Listed below are the effective hole mass and lattice parameter a of 6 crystals of space group P3m1 that contain sulfur. All values were calculated at the WC level, with GPAW used throughout.

```
crystal     hole mass (mₑ)  a (Å)
LiSbS2               0.120   4.55
Zn3CdSe2S2           0.318   3.94
MgCd2S3              0.390   4.08
ScAgS2               0.434   3.76
MgZnCdS3             0.462   3.96
ZnBeS2               0.544   3.60
```

Of all entries, LiSbS2 has the largest lattice parameter a and ZnBeS2 the smallest, with 4.55 Å and 3.60 Å respectively. Crystals with a larger lattice parameter a tend to have a smaller effective hole mass. Not every pair fits. For MgCd2S3 the lattice parameter a is 4.08 Å and the effective hole mass is 0.390 mₑ. For Zn3CdSe2S2 they are 3.94 Å and 0.318 mₑ. The effective hole mass of MgCd2S3 is larger, although its lattice parameter a is larger. For the 3 entries that contain zinc, the lattice parameter a averages 3.83 Å. The remaining entries average 4.13 Å.